**Crystals of space group Cm: transverse speed of sound, Young's modulus and Poisson's ratio**

The 9 crystals of space group Cm in the following table are characterised by their transverse speed of sound, Young's modulus and Poisson's ratio, each value being the result of a calculation with PET-OMat-S in UPET.

| crystal | transverse speed of sound (km/s) | Young's modulus (GPa) | Poisson's ratio |
|---|---|---|---|
| Zn2HgPbTe4 | 1.17 | 23 | 0.332 |
| GaAgHg2Se3S | 1.57 | 43 | 0.345 |
| CdCu2PbTeS3 | 1.76 | 47 | 0.351 |
| ZnCd9Hg2S12 | 1.89 | 48 | 0.349 |
| AlGa5Bi6 | 1.69 | 49 | 0.275 |
| Al2GaInSb4 | 2.26 | 62 | 0.266 |
| Si9GeSn2 | 3.69 | 114 | 0.234 |
| Al5Cu4Au | 2.77 | 131 | 0.297 |
| Ta3Nb3C2N4 | 3.89 | 404 | 0.263 |

The Poisson's ratio and the Young's modulus tend to run in opposite directions: where the Poisson's ratio is higher, the Young's modulus is mostly lower. The tendency does not hold everywhere. Compared with Zn2HgPbTe4, CdCu2PbTeS3 has the higher Poisson's ratio (0.351 against 0.332) but a Young's modulus that is higher, 47 GPa against 23 GPa. The tendency is broken as well by Al5Cu4Au and Al2GaInSb4. Of the two, Al5Cu4Au has the higher Poisson's ratio (0.297 against 0.266), whereas its Young's modulus is higher: 131 GPa for Al5Cu4Au and 62 GPa for Al2GaInSb4.